## Crystals of space group P2/m that contain silicon and their shear modulus, Debye temperature and maximum zone-centre phonon frequency without LO shift

This covers 11 crystals of space group P2/m that contain silicon. For each one the table gives shear modulus, Debye temperature and maximum zone-centre phonon frequency without LO shift, calculated with MACE-MPA-0 in MACE 0.3.16.

```
crystal     shear modulus (GPa)  elastic Debye temperature (K)  max. phonon at Γ, no LO shift (cm⁻¹)
Co5Si3Ge2                    42                          348.9                                   394
Co2PtRuSi8                   33                          320.4                                   356
Mg4SiSnO8                    89                          693.5                                   772
Cd4SiGeO8                    54                          410.8                                   682
Cd4SiSnO8                    45                          369.9                                   722
Co2PdRuSi8                   36                          358.8                                   362
Ru5Si2Ge                    102                          454.6                                   356
Ru5Si3Ge2                   102                          469.1                                   342
SiGeSn2O8                   113                          650.8                                   797
HfCd4SiO8                    47                          360.6                                   760
SiGe2SnO8                   124                          710.0                                   807
```

There is a rough trend. A higher shear modulus mostly comes with a higher Debye temperature. The trend breaks for Ru5Si2Ge and Mg4SiSnO8. Their shear moduli are 102 GPa and 89 GPa, their Debye temperatures 454.6 K and 693.5 K. So Ru5Si2Ge has the higher shear modulus but a lower Debye temperature. The mean Debye temperature is 606.0 K for the 4 crystals that contain tin. For all others it is 389.0 K. The Debye temperature ranges from 320.4 K for Co2PtRuSi8 to 710.0 K for SiGe2SnO8.